I calculated mean nearest-neighbour distance, energy above the bulk and layer spacing for 7 sheets that contain sulfur with LDA, using GPAW. The results are collected in the table below.

| crystal | form | mean nearest-neighbour distance (Å) | energy above the bulk (J/m²) | layer spacing (Å) |
|---|---|---|---|---|
| Nb2CS2 | 3 layers | 2.31 | 0.2 | 8.4306 |
| GaS | 2 layers | 2.32 | 0.1 | 7.6401 |
| WS2 | 2 layers | 2.38 | 0.2 | 6.0737 |
| TaTeS | 2 layers | 2.55 | 0.3 | 6.3840 |
| SnS2 | 2 layers | 2.55 | 0.2 | 5.7141 |
| HfSeS | 3 layers | 2.55 | 0.2 | 5.8474 |
| SnSeS | 4 layers | 2.61 | 0.2 | 5.7521 |

The largest value of mean nearest-neighbour distance in this set, 2.61 Å, is that of SnSeS. The smallest, 2.31 Å, is that of Nb2CS2. As a rule, the mean nearest-neighbour distance is smaller where the layer spacing is larger, though not in every case. An exception is TaTeS: its layer spacing (6.3840 Å) is larger than that of WS2 (6.0737 Å), yet its mean nearest-neighbour distance (2.55 Å) is larger than that of WS2 (2.38 Å).